**Computed minimum optical phonon frequency and shear modulus for crystals of space group I4/mmm**

Below are minimum optical phonon frequency and shear modulus of 12 crystals of space group I4/mmm. The values come from MACE-MPA-0 calculations run in MACE 0.3.16.

| crystal | min. optical phonon at Γ (cm⁻¹) | shear modulus (GPa) |
|---|---|---|
| Y2InPb5 | 25.3 | 14.5 |
| BaLaBi | 42.3 | 15.1 |
| La2PO2 | 59.0 | 18.2 |
| Ta8Pd | 71.9 | 51.6 |
| NiCu2Pt | 130.5 | 58.6 |
| Co3Ni2Si10 | 96.3 | 67.6 |
| Fe4Pt | 108.8 | 68.9 |
| Mn2FeCo2 | 99.6 | 90.7 |
| TiNb2CN2 | 77.2 | 95.8 |
| Zr2CrN3 | 131.1 | 106.8 |
| Al2CoRu | 156.7 | 118.2 |
| Ni3Ru4 | 75.5 | 125.7 |

Minimum optical phonon frequency is highest for Al2CoRu, at 156.7 cm⁻¹, and lowest for Y2InPb5, at 25.3 cm⁻¹. In most pairs of crystals, the one with the higher shear modulus also has the higher minimum optical phonon frequency. Ni3Ru4 and NiCu2Pt break the pattern. Shear modulus: 125.7 GPa for Ni3Ru4, 58.6 GPa for NiCu2Pt. Minimum optical phonon frequency: 75.5 cm⁻¹ for Ni3Ru4, 130.5 cm⁻¹ for NiCu2Pt, so the minimum optical phonon frequency of Ni3Ru4 is lower. Mean minimum optical phonon frequency: 117.5 cm⁻¹ for the 3 crystals that contain cobalt, 80.2 cm⁻¹ for the rest.